### A look at band gaps in crystals of space group I-42m

None of the numbers below were measured. The band gaps of these 6 crystals of space group I-42m were calculated with MS2 in GPAW. The atomic positions and cell shapes come from an earlier relaxation with PBEsol. Unlike the other properties, the mean atomic mass needs no calculation beyond simple arithmetic, since it comes straight from the formula.

| crystal | band gap (eV) | mean atomic mass (u) |
|---|---|---|
| Li2FeSiO4 | 1.30 | 20.2 |
| Cs6ZnCoCl10 | 2.43 | 70.9 |
| Ga3AlAs4 | 1.26 | 67.0 |
| Li2MnSiO4 | 2.17 | 20.1 |
| Cs6ZnCdCl10 | 4.47 | 73.9 |
| NaLiGa2Te4 | 0.87 | 85.0 |

There is no clear trend linking mean atomic mass and band gap among these crystals. The 3 crystals that contain lithium have a mean band gap of 1.45 eV, compared with 2.72 eV for the rest.